### Table: distance to the site's neighbours, density of states near the Fermi level and change in volume per atom of point defects in crystals that contain tin

The table lists distance to the site's neighbours, density of states near the Fermi level and change in volume per atom for 8 point defects in crystals that contain tin, calculated with revTPSS in VASP 6.6.1.

```
crystal     crystal structure    defect  mean distance to neighbours (Å)  DOS within 0.4 eV of the Fermi level (states/eV per atom)  change in volume (%)
GeSnSb2                   R3m    25% Se                           2.7603                                                       0.38                -4.377
In2AuSn2                 Aea2    25% Zn                           2.8276                                                       0.42                -0.451
SiSn                      R3m    20% Ga                           2.5984                                                       0.25                 0.323
Si3GeSn4                   Pm    25% Sb                           2.7426                                                       0.26                 0.616
AgAuPd4Sn4                 Pm    25% Sb                           2.8877                                                       0.31                 0.797
SiGe2Sn                  P3m1  12.5% Bi                           2.7354                                                       0.18                 0.908
Si2GeSn                  P3m1    25% Ga                           2.4781                                                       0.21                 1.084
Si3GeSn2                 P3m1    25% Bi                           2.8487                                                       0.25                 3.493
```

In most cases a higher density of states near the Fermi level comes with a smaller change in volume per atom. AgAuPd4Sn4 with 25% Sb and SiSn with 20% Ga run against this: AgAuPd4Sn4 with 25% Sb has the higher density of states near the Fermi level (0.31 states/eV per atom against 0.25 states/eV per atom), yet its change in volume per atom is larger, 0.797 % against 0.323 %. A further exception: Si3GeSn2 with 25% Bi has the higher density of states near the Fermi level (0.25 states/eV per atom against 0.18 states/eV per atom), yet its change in volume per atom is larger than that of SiGe2Sn with 12.5% Bi (3.493 % against 0.908 %). The 5 crystals that contain silicon have a mean change in volume per atom of 1.285 %. The others average -1.344 %. The change in volume per atom ranges from -4.377 % for GeSnSb2 with 25% Se to 3.493 % for Si3GeSn2 with 25% Bi.